# Crystals of four elements: computed maximum atomic spin moment, degree of spin polarisation near the Fermi level and density of states near the Fermi level

The table lists the maximum atomic spin moment, degree of spin polarisation near the Fermi level and density of states near the Fermi level of 8 crystals of four elements, which we calculate with PBEsol in Quantum ESPRESSO 7.5.

| crystal | max. spin moment of an atom (μB) | degree of spin polarisation (%) | DOS within 0.2 eV of the Fermi level (states/eV per atom) |
|---|---|---|---|
| VPb2AsO6 (Pmm2) | 0.276 | 71.2 | 0.20 |
| Ba2TaFeO6 (P4/mmm) | 3.256 | 50.7 | 0.23 |
| MnGaCu2Se4 (I-4) | 3.693 | 99.9 | 0.31 |
| La2ScRuO6 (Fm-3m) | 0.548 | 66.8 | 0.35 |
| TiAlInP3 (P3m1) | 0.570 | 42.9 | 0.48 |
| CoRuSiGe (Pmn2_1) | 0.469 | 15.6 | 0.61 |
| Fe2CoNi4Pt (Pmmm) | 2.854 | 46.4 | 0.62 |
| La2CoCuSb4 (P-4m2) | 0.910 | 34.7 | 0.68 |

The density of states near the Fermi level spans from 0.20 states/eV per atom for VPb2AsO6 to 0.68 states/eV per atom for La2CoCuSb4. Crystals with a higher density of states near the Fermi level mostly have a lower degree of spin polarisation near the Fermi level. A case that does not fit is the comparison of MnGaCu2Se4 (density of states near the Fermi level 0.31 states/eV per atom, degree of spin polarisation near the Fermi level 99.9 %) with VPb2AsO6 (density of states near the Fermi level 0.20 states/eV per atom, degree of spin polarisation near the Fermi level 71.2 %), where the higher density of states near the Fermi level is accompanied by a higher degree of spin polarisation near the Fermi level. For the 3 crystals that contain cobalt, the mean density of states near the Fermi level is 0.64 states/eV per atom, compared with 0.31 states/eV per atom for the rest.